Minimum direct gaps for a set of crystals of space group R3

We calculate the minimum direct gaps of 9 crystals of space group R3 with PBE0, using the unnamed plane-wave code, and collect the values in the table below. A relaxation with PBE provides the crystal structures used here. We take the mean atomic mass directly from the formula rather than from the calculations.

| crystal | mean atomic mass (u) | minimum direct gap (eV) |
|---|---|---|
| ScHfTiCuO6 | 43.09 | 3.5 |
| Li2ZrTeO6 | 32.87 | 5.7 |
| Ga3InO6 | 42.00 | 4.4 |
| ScGa3O6 | 35.01 | 5.6 |
| HfTiInCuO6 | 50.07 | 3.2 |
| HfTiAlCuO6 | 41.29 | 3.1 |
| AlGa3O6 | 33.21 | 5.7 |
| HfZnFe2O6 | 45.16 | 4.4 |
| HfTiGaCuO6 | 45.56 | 3.1 |

Averaged over the 4 crystals that contain titanium, the minimum direct gap is 3.2 eV, compared with 5.2 eV for the rest. Crystals with a larger minimum direct gap tend to have a lower mean atomic mass, though the relation is not strict. Compared with HfTiAlCuO6, HfZnFe2O6 has a larger minimum direct gap, 4.4 eV against 3.1 eV, but a mean atomic mass that is higher, 45.16 u against 41.29 u.